**Table of minimum optical phonon frequency and elastic constant C33, crystals that contain copper**

For 8 crystals that contain copper, the minimum optical phonon frequency and elastic constant C33 were calculated with PBEsol in VASP. The values are given below.

| crystal | structure | min. optical phonon at Γ (cm⁻¹) | C33 (GPa) |
|---|---|---|---|
| SrCuPdGe2 | I-4m2 | 40.9 | 132.09 |
| Al2CuPt | P-6m2 | 82.5 | 281.43 |
| NaMgCuTe2 | P-4m2 | 42.7 | 65.97 |
| Cu2Pt3 | P-3m1 | 75.1 | 345.76 |
| Al2CuSiN4 | P-6m2 | 125.7 | 316.36 |
| CoCu | P-3m1 | 90.0 | 345.74 |
| CuBiO2 | R-3m | 59.5 | 201.62 |
| CuPt | R-3m | 114.0 | 361.76 |

Where the minimum optical phonon frequency is higher, the elastic constant C33 is mostly higher too. Al2CuSiN4 and Cu2Pt3 run against this. Al2CuSiN4 has the higher minimum optical phonon frequency (125.7 cm⁻¹ against 75.1 cm⁻¹), but its elastic constant C33, 316.36 GPa, is lower than the 345.76 GPa of Cu2Pt3.